## Crystals that contain aluminium: computed shear modulus, bulk modulus and minimum optical phonon frequency

Below you find the shear modulus, bulk modulus and minimum optical phonon frequency for 13 crystals that contain aluminium. The numbers are calculated values. We used PET-OMAD-S in UPET. No calculation is behind the mean atomic mass. You can read it off the formula.

| crystal | structure | shear modulus (GPa) | bulk modulus (GPa) | mean atomic mass (u) | min. optical phonon at Γ (cm⁻¹) |
|---|---|---|---|---|---|
| TaAl2W5 | P-4m2 | 117.63 | 233.16 | 144 | 104 |
| Al2Ga4PN5 | P3m1 | 80.65 | 157.19 | 36 | 63 |
| Al3Ga3AsN5 | Cm | 79.43 | 148.75 | 36 | 98 |
| YSc3Al2N6 | Cm | 59.05 | 144.15 | 30 | 123 |
| Al2S3 | R-3c | 53.22 | 99.63 | 30 | 168 |
| AlGa2AsP2 | Imm2 | 41.19 | 73.99 | 51 | 88 |
| Al3Ga2As2P3 | Cm | 40.52 | 74.72 | 46 | 72 |
| Al2GaInP4 | R3m | 38.08 | 76.08 | 45 | 48 |
| ZrAlNi2 | Heusler | 36.93 | 151.50 | 59 | 101 |
| Al2Cu | I4/mcm | 35.32 | 101.31 | 39 | 133 |
| Al2In3SbP4 | Cm | 31.22 | 64.07 | 64 | 55 |
| HgAl2Se4 | spinel | 30.21 | 68.68 | 81 | 55 |
| AlIn2Sb3 | P3m1 | 23.72 | 45.85 | 104 | 36 |

The shear modulus spans a range from 23.72 GPa for AlIn2Sb3 to 117.63 GPa for TaAl2W5. Crystals with a higher bulk modulus tend to have a higher shear modulus as well.

The tendency does not always hold. For ZrAlNi2 the bulk modulus is 151.50 GPa, for Al2S3 it is 99.63 GPa. The shear modulus of ZrAlNi2 is 36.93 GPa, which is lower than the 53.22 GPa of Al2S3. Among the crystals that contain nitrogen, 3 in all, the mean shear modulus is 73.04 GPa. Among the others it is 44.80 GPa. Al3Ga3AsN5 (148.75 GPa) and ZrAlNi2 (151.50 GPa) are nearly level in the bulk modulus. In the shear modulus they are clearly apart, at 79.43 GPa and 36.93 GPa.